# Calculated Grüneisen parameter, Debye temperature, shear modulus and linear thermal expansion coefficient at 300 K for crystals that contain scandium

Here we look at 8 crystals that contain scandium. For each one, the table gives the Grüneisen parameter, Debye temperature, shear modulus and linear thermal expansion coefficient at 300 K as calculated with PET-OMAD-S using UPET 0.3.1.

| crystal | structure | Grüneisen parameter at 300 K | elastic Debye temperature (K) | shear modulus (GPa) | linear thermal expansion at 300 K (×10⁻⁶/K) |
|---|---|---|---|---|---|
| ScOs2 | P6_3/mmc | 1.9 | 284.43 | 67 | 7 |
| Sc2AlNi3 | P-3m1 | 1.9 | 383.88 | 44 | 14 |
| Sc2NiPdSb2 | P-4m2 | 1.6 | 339.88 | 54 | 10 |
| Sc2SbP | P4/mmm | 1.5 | 371.87 | 46 | 11 |
| ScAlO3 | R3c | 1.0 | 765.74 | 100 | 5 |
| Sc7Ti | P-6m2 | 0.8 | 356.57 | 31 | 9 |
| ScInN2 | R3m | 0.7 | 399.20 | 45 | 4 |
| Sc2CdSe4 | I-4 | -0.2 | 147.23 | 8 | -5 |

The largest linear thermal expansion coefficient at 300 K belongs to Sc2AlNi3, at 14 ×10⁻⁶/K. At the other end sits Sc2CdSe4, whose linear thermal expansion coefficient at 300 K of -5 ×10⁻⁶/K is the smallest in the table. As a general pattern, the Grüneisen parameter tends to be larger where the linear thermal expansion coefficient at 300 K is larger. Some crystals may not follow it. Exceptions do occur, such as Sc2SbP compared with ScOs2. With 11 ×10⁻⁶/K against 7 ×10⁻⁶/K, Sc2SbP has the larger linear thermal expansion coefficient at 300 K, but its Grüneisen parameter (1.5) is smaller than that of ScOs2 (1.9).